Below are calculated mean nearest-neighbour distance and density for 13 crystals of space group I4/mmm. The method throughout is PBE, and the code is Quantum ESPRESSO. Unlike the other columns, the mean atomic mass is simply worked out from the formula.

```
crystal        mean nearest-neighbour distance (Å)  mean atomic mass (u)  density (g/cm³)
Ca3Cu2Cl2O4                                 2.2544                  34.7             3.87
Sc3In2N5                                    2.2494                  43.5             5.97
Cd2SiO4                                     1.9486                  45.3             6.97
CaNi2As2                                    2.5331                  61.5             6.05
Cd2PbO4                                     2.1012                  70.9             7.67
SrNi2As2                                    2.5643                  71.0             6.40
Ba2SrHf4PbO12                               2.2519                  73.8             8.43
CrHg2O4                                     2.0759                  73.9             9.38
BaNi2As2                                    2.5873                  80.9             6.57
SrRu2As2                                    2.6286                  87.9             7.26
Hf3CN2                                      2.2743                  95.9            13.26
Bi2SO2                                      2.5150                  96.4             8.76
LaPd2As2                                    2.7127                 100.3             8.33
```

No crystal in the table has a density above that of Hf3CN2 (13.26 g/cm³) or below that of Ca3Cu2Cl2O4 (3.87 g/cm³). Where the density is higher, the mean atomic mass is usually higher too. Take Cd2PbO4 (density 7.67 g/cm³, mean atomic mass 70.9 u) and BaNi2As2 (density 6.57 g/cm³, mean atomic mass 80.9 u). The first has the higher density, but its mean atomic mass is lower, which goes against the trend. For BaNi2As2 the atoms are heavier than for Cd2PbO4, yet BaNi2As2 is less dense. The reason is that they take up more room, 20.453 Å³ per atom compared with 15.348 Å³, and density is mean atomic mass over volume per atom. The density barely differs between Ba2SrHf4PbO12 (8.43 g/cm³) and LaPd2As2 (8.33 g/cm³). The mean atomic mass does: 73.8 u against 100.3 u. For CaNi2As2 6.05 g/cm³, SrNi2As2 6.40 g/cm³, BaNi2As2 6.57 g/cm³, where one element steps down its group, the density climbs steadily from one member to the next.